# Calculated values of maximum gap near the Fermi level and distance to the site's neighbours across point defects in crystals that contain cadmium

What follows is a table of maximum gap near the Fermi level and distance to the site's neighbours for 6 point defects in crystals that contain cadmium, computed with SIESTA 5.4.2 at the PW91 level.

| crystal | crystal structure | defect | max. gap near the Fermi level (eV) | mean distance to neighbours (Å) |
|---|---|---|---|---|
| CdPb3S4 | Pmmm | 16.7% Sb | 0.22 | 2.8386 |
| Cd2SeS | P3m1 | 16.7% Ag | 0.24 | 2.6379 |
| Li2ZnCdP2 | R3m | 25% Bi | 0.29 | 3.0036 |
| Cd2As2O7 | C2/m | Cl-doped, cell of 33 atoms | 1.16 | 2.8237 |
| MgZn2Cd3S6 | P3m1 | In-doped, cell of 36 atoms | 1.23 | 2.6063 |
| CdZnS2 | P3m1 | Mg-doped, cell of 36 atoms | 1.57 | 2.5003 |

- A larger maximum gap near the Fermi level mostly goes together with a smaller distance to the site's neighbours in this set, with some exceptions.
- Set against CdPb3S4 with 16.7% Sb, Li2ZnCdP2 with 25% Bi breaks the pattern: with 0.29 eV its maximum gap near the Fermi level is larger than the 0.22 eV of CdPb3S4 with 16.7% Sb, but with 3.0036 Å its distance to the site's neighbours is larger than the 2.8386 Å of CdPb3S4 with 16.7% Sb.
- The maximum gap near the Fermi level is largest for Mg-doped CdZnS2, with 1.57 eV, and smallest for CdPb3S4 with 16.7% Sb, with 0.22 eV.